Minimum direct gaps of crystals that contain copper

Calculations with SCAN, run in GPAW 26.7.0, gave the minimum direct gaps of 7 crystals that contain copper, which are listed in the table. The calculations started from crystal structures that had been relaxed with r2SCAN. The mean atomic mass was taken from the chemical formula and was not calculated.

\begin{tabular}{lrrr}
\hline
crystal & structure & mean atomic mass (u) & minimum direct gap (eV) \\
\hline
Mg2AlCuSe4 & I-42m & 57 & 1.9 \\
Cu3N & ReO3 type & 51 & 0.8 \\
TiZnCu2Se4 & I-42m & 70 & 0.8 \\
Cu2HgSiSe4 & I-42m & 84 & 0.2 \\
Mg2AlCuTe4 & I-42m & 81 & 1.8 \\
Mg2ScCuS4 & I-42m & 36 & 2.4 \\
Mg2AlCuS4 & I-42m & 33 & 2.6 \\
\hline
\end{tabular}

On the whole, the mean atomic mass was lower where the minimum direct gap was larger, although the tendency was not strict. The tendency did not hold for Mg2AlCuTe4 and Cu3N. Although the minimum direct gap of Mg2AlCuTe4 was larger (1.8 eV, compared with 0.8 eV), its mean atomic mass came out higher (81 u, compared with 51 u). In this set, the minimum direct gap was largest for Mg2AlCuS4, with 2.6 eV, and smallest for Cu2HgSiSe4, with 0.2 eV. The results did not tell us which of these crystals can actually be made, and some of them have so far existed only on paper.